The table below lists the volume per atom, formation energy and band gap of 10 crystals that contain sulfur, all calculated with r2SCAN in VASP. Whether all of these crystals can be made is not something a calculation of this kind can show, and some are known only on paper.

| crystal | volume per atom (Å³) | formation energy (eV/atom) | band gap (eV) |
|---|---|---|---|
| Mg2PbS3O12 (P6_3/m) | 12.82 | -1.991 | 4.84 |
| La3AgGeS7 (P6_3) | 23.33 | -1.783 | 2.29 |
| Rb4TeS (R-3m) | 45.45 | -1.196 | 2.16 |
| ScGe3H3S6 (R3m) | 25.04 | -0.275 | 1.49 |
| MgSc4ZnS8 (F-43m) | 21.16 | -1.964 | 1.42 |
| ScInAu2S4 (P222_1) | 24.48 | -0.795 | 1.38 |
| Sc2GaInS6 (P-6m2) | 22.04 | -1.310 | 0.53 |
| Ge5Se3S2 (C2/m) | 21.11 | -0.135 | 0.00 |
| TiSnS4 (Cmmm) | 21.43 | -0.845 | 0.00 |
| GeSeS (P4/mbm) | 20.93 | 0.064 | 0.00 |

For Mg2PbS3O12 the formation energy is -1.991 eV/atom, for MgSc4ZnS8 it is -1.964 eV/atom, hardly different. The band gap of the two, 4.84 eV and 1.42 eV, differs clearly. As a broad tendency, the crystals with the higher formation energy are those with the smaller band gap, but the tendency admits exceptions. One departure from the rule is found in ScGe3H3S6, whose formation energy of -0.275 eV/atom is higher than the -1.310 eV/atom of Sc2GaInS6, while its band gap of 1.49 eV is larger than the 0.53 eV of Sc2GaInS6.